**Crystals of space group I-42d that contain phosphorus and their lattice parameter a and density**

For each of 7 crystals of space group I-42d that contain phosphorus, the lattice parameter a and density were calculated using GAM as implemented in VASP, and the results are collected in the following table.

| crystal | a (Å) | density (g/cm³) |
|---|---|---|
| AgPN2 | 4.97 | 6.026 |
| SiPbP2 | 6.66 | 5.207 |
| CuPN2 | 4.59 | 5.065 |
| MgPbP2 | 6.00 | 4.534 |
| ZnGeP2 | 5.51 | 4.049 |
| NaPN2 | 4.97 | 3.099 |
| MgSiP2 | 5.68 | 2.297 |

Within this set, the density shows no systematic dependence on the lattice parameter a.